## Computed Debye temperature and elastic constant C11 across crystals of four elements

We report the Debye temperature and elastic constant C11 of 8 crystals of four elements, calculated at the MACE-MPA-0 level with MACE.

```
crystal,elastic Debye temperature (K),C11 (GPa)
CaCdAsCl (P-6m2),202,64.9
GaNi4CuSe8 (F-43m),261,98.1
SrZrCO (P3m1),287,127.5
KLi2CuO2 (I4mm),330,67.3
YGaIn2O6 (P-6m2),395,219.8
RbAlGeO4 (P6_3),399,90.1
TaV2CN2 (P3m1),468,458.9
TiVSiC (R3m),564,277.0
```

Crystals with a higher elastic constant C11 tend to have a higher Debye temperature as well. Compare GaNi4CuSe8 and KLi2CuO2: the elastic constant C11 is higher for GaNi4CuSe8 (98.1 GPa against 67.3 GPa), while the Debye temperature of GaNi4CuSe8 is lower (261 K against 330 K). On average, the Debye temperature is 440 K for the 3 crystals that contain carbon and 317 K for the others. These results do not tell us if every crystal listed can be made. Some exist only on paper.